Using UPET at the PET-OMat-S level, we obtain the elastic constant C33 and Poisson's ratio for 7 crystals of space group R-3m. The table below summarizes them.

| crystal | C33 (GPa) | Poisson's ratio |
|---|---|---|
| Li4SeS | 74.9 | 0.2082 |
| Ti4VC5 | 460.9 | 0.2255 |
| Al4NiIrRu2 | 362.6 | 0.2525 |
| ScTlS2 | 98.3 | 0.2645 |
| Pb5TeS4 | 65.4 | 0.2733 |
| Ni2PtRu | 387.5 | 0.3002 |
| InBiN2 | 246.9 | 0.3304 |

InBiN2 shows the highest Poisson's ratio in the table (0.3304), while Li4SeS shows the lowest (0.2082). The elastic constant C33 does not follow the Poisson's ratio in any evident way here.